We start with 10 crystals that contain silver. Their mean nearest-neighbour distance and formation energy were calculated with LDA in CP2K, and the table shows the results. Unlike the other columns, the mean atomic mass needs no calculation of this kind, since it is fixed by the formula.

| crystal | mean nearest-neighbour distance (Å) | mean atomic mass (u) | formation energy (eV/atom) |
|---|---|---|---|
| Y4Mg2Ni2CuAg (Amm2) | 2.712 | 69.30 | -0.354 |
| ZnCuAgSnS4 (I-4) | 2.304 | 60.47 | -0.520 |
| AlCd2AgO4 (I-42m) | 1.930 | 52.96 | -1.566 |
| CaAgP (P-62m) | 2.695 | 59.64 | -0.856 |
| Ca3Ag3As2P (P-62m) | 2.748 | 69.41 | -0.860 |
| NaAg2SbTe4 (I-42m) | 2.769 | 108.86 | -0.102 |
| InAgSeS (I2_12_12_1) | 2.500 | 83.43 | -0.438 |
| Al3Cu2Ag (P2/m) | 2.579 | 52.65 | -0.118 |
| In4Ag (P-6m2) | 3.061 | 113.43 | 0.017 |
| KAgBr2 (Pmmn) | 2.848 | 76.69 | -1.259 |

In4Ag stands out with the largest mean nearest-neighbour distance in the table (3.061 Å), while the smallest mean nearest-neighbour distance belongs to AlCd2AgO4 (1.930 Å). As a rule, though not without exceptions, the crystals whose mean nearest-neighbour distance is larger also have a higher mean atomic mass. Y4Mg2Ni2CuAg and InAgSeS are an example that does not fit. Although the mean nearest-neighbour distance of Y4Mg2Ni2CuAg is larger (2.712 Å, versus 2.500 Å for InAgSeS), its mean atomic mass is lower (69.30 u, versus 83.43 u). We see a further exception when Al3Cu2Ag is compared with ZnCuAgSnS4. Here Al3Cu2Ag has the larger mean nearest-neighbour distance, 2.579 Å against 2.304 Å for ZnCuAgSnS4. Its mean atomic mass, however, is lower: 52.65 u for Al3Cu2Ag and 60.47 u for ZnCuAgSnS4. A similar mean nearest-neighbour distance does not guarantee a similar mean atomic mass. Ca3Ag3As2P has 2.748 Å and NaAg2SbTe4 has 2.769 Å, yet their mean atomic mass values are 69.41 u and 108.86 u.